**A table of layer spacing, band gap and energy above the bulk for sheets that contain chlorine**

For 13 sheets that contain chlorine, the layer spacing, band gap and energy above the bulk were calculated with PBE+D3(BJ) in VASP, and the table gathers the results.

```
crystal         form  layer spacing (Å)  band gap (eV)  energy above the bulk (J/m²)
AuBiAsCl    3 layers               7.80            0.0                           0.6
BiTeCl      4 layers               6.26            0.0                           0.4
ScCuAsCl    2 layers               7.04            0.0                           0.4
MgZnAsCl    2 layers               6.71            0.0                           0.4
Nb3Cl8      2 layers               6.18            0.0                           0.3
ZrHfN2Cl2   3 layers               9.19            2.0                           0.3
HfTi3N4Cl4  2 layers               7.84            0.5                           0.3
TiZnCl2O2   3 layers               8.12            1.3                           0.3
YCl         3 layers               9.35            0.0                           0.2
YInTe2Cl2   2 layers               6.56            1.5                           0.2
MgZnCl4     3 layers               5.88            4.4                           0.2
Mg2Br3Cl    2 layers               6.26            4.8                           0.2
CdGeCl6     2 layers               5.81            2.5                           0.2
```

Those that contain magnesium, 3 in all, reach a mean band gap of 3.1 eV, while the remaining crystals average 0.8 eV. A larger band gap generally goes with a lower energy above the bulk here, although individual crystals may not follow it. One pair that goes against it is ZrHfN2Cl2 and YCl. Although ZrHfN2Cl2 has the larger band gap, 2.0 eV compared with 0.0 eV, its energy above the bulk of 0.3 J/m² is higher than the 0.2 J/m² of YCl.